**Table of net spin moments per atom for a set of crystals that contain zinc**

Calculations with PBE in CP2K have now been completed for 9 crystals that contain zinc, and the table presents the resulting net spin moments per atom. Structural relaxation had been carried out in advance with PBEsol, and the resulting geometries were used as given. The mean atomic mass listed in the table is not a result of the calculations but follows directly from the chemical formula.

```
crystal     structure  mean atomic mass (u)  net moment per atom (μB)
MnZnTe2        P4/mmm                 93.88                      0.00
MnZn3          P4/mmm                 62.77                      0.00
ZnCoO2          P-4m2                 39.08                      0.00
MnZn2S3         I-4m2                 46.98                      0.00
La2VZnO6       P4/mmm                 49.01                      0.10
CeZn5          P6/mmm                 77.84                      0.19
Mn3ZnF8         P-42m                 31.85                      0.42
Sr3ZnFe2O6     P4/mmm                 44.66                      0.54
MnZnSe2          P3m1                 69.56                      1.25
```

A comparison of net spin moment per atom and mean atomic mass across the table reveals no clear trend.